The table below lists the density of states near the Fermi level and substitution energy of 17 point defects in crystals that contain tungsten, all calculated with PBE+D3(BJ) in VASP.

| crystal | crystal structure | defect | DOS within 0.4 eV of the Fermi level (states/eV per atom) | substitution energy (eV) |
|---|---|---|---|---|
| WSnSe4 | P-6m2 | Bi-doped, cell of 24 atoms | 0.342 | 0.516 |
| NbWSeS3 | P3m1 | Zr-doped, cell of 24 atoms | 0.367 | -0.253 |
| Nb2W2Se7S | Pm | Br-doped, cell of 24 atoms | 0.291 | -0.701 |
| VWSeS3 | P3m1 | Cr-doped, cell of 24 atoms | 0.298 | 0.651 |
| WMoTe4 | P2_1/m | Bi-doped, cell of 24 atoms | 0.367 | 0.953 |
| NbWTe4 | Cm | P-doped, cell of 36 atoms | 0.485 | 0.460 |
| NbWMo2S8 | Pmm2 | I-doped, cell of 24 atoms | 0.141 | 0.745 |
| TaWS4 | P-6m2 | Br-doped, cell of 24 atoms | 0.245 | -0.102 |
| VWO4 | P-6m2 | As-doped, cell of 24 atoms | 0.368 | 4.384 |
| W3MoTe8 | Pm | Sb-doped, cell of 24 atoms | 0.307 | 0.517 |
| Ta2W2TeSe7 | Cm | I-doped, cell of 24 atoms | 0.394 | 0.128 |
| Nb2W2Se3S5 | P3m1 | As-doped, cell of 36 atoms | 0.394 | 2.132 |
| Ta2WMoS8 | Cm | Cl-doped, cell of 24 atoms | 0.337 | -0.335 |
| NbWO4 | P-6m2 | Al-doped, cell of 24 atoms | 0.169 | 0.866 |
| WMoS2O2 | P-6m2 | Sb-doped, −1% biaxial strain in the (0001) plane, cell of 24 atoms | 0.288 | 4.801 |
| TaWSe2S2 | P-6m2 | In-doped, cell of 24 atoms | 0.275 | 3.957 |
| WTe2 | Pmn2_1 | As-doped, cell of 24 atoms | 0.297 | 0.311 |

There is no obvious trend linking density of states near the Fermi level to substitution energy among these crystals. At the top stands Sb-doped WMoS2O2, whose substitution energy of 4.801 eV is the highest in the table. At the other end lies Br-doped Nb2W2Se7S, at -0.701 eV. Compare Zr-doped NbWSeS3 and As-doped VWO4: nearly equal in density of states near the Fermi level (0.367 states/eV per atom and 0.368 states/eV per atom), they differ clearly in substitution energy (-0.253 eV and 4.384 eV).

All defects here carry no charge. Their energies assume that atoms are exchanged with the pure elements.